For 10 crystals that contain sodium, the effective electron mass and shear modulus were calculated with PBE in GPAW 26.7.0, and the results are collected in the table.

| crystal | structure | electron mass (mₑ) | shear modulus (GPa) |
|---|---|---|---|
| Na3AgI4 | P-43m | 0.331 | 2.4 |
| NaAg3I4 | P-43m | 0.233 | 4.2 |
| Na3PSe4 | P-42_1c | 0.551 | 7.8 |
| K3NaSe2 | P-4m2 | 0.305 | 6.9 |
| Na3SI | Pm-3m | 0.285 | 11.6 |
| K2NaYF6 | Fm-3m | 0.568 | 17.5 |
| Na3Li4AgS4 | P-43m | 0.294 | 13.5 |
| KNaGeF6 | F-43m | 0.682 | 16.7 |
| NaNbS2 | P6_3/mmc | 0.587 | 49.2 |
| NaYZnN2 | I4mm | 0.681 | 44.0 |

Among these crystals, the effective electron mass is largest for KNaGeF6 and smallest for NaAg3I4, at 0.682 mₑ and 0.233 mₑ respectively. The shear modulus generally follows the effective electron mass. A larger effective electron mass usually comes with a higher shear modulus, though not in every case. The trend does not hold everywhere. Compared with Na3SI, Na3AgI4 has a larger effective electron mass (0.331 mₑ against 0.285 mₑ), but its shear modulus is lower (2.4 GPa against 11.6 GPa).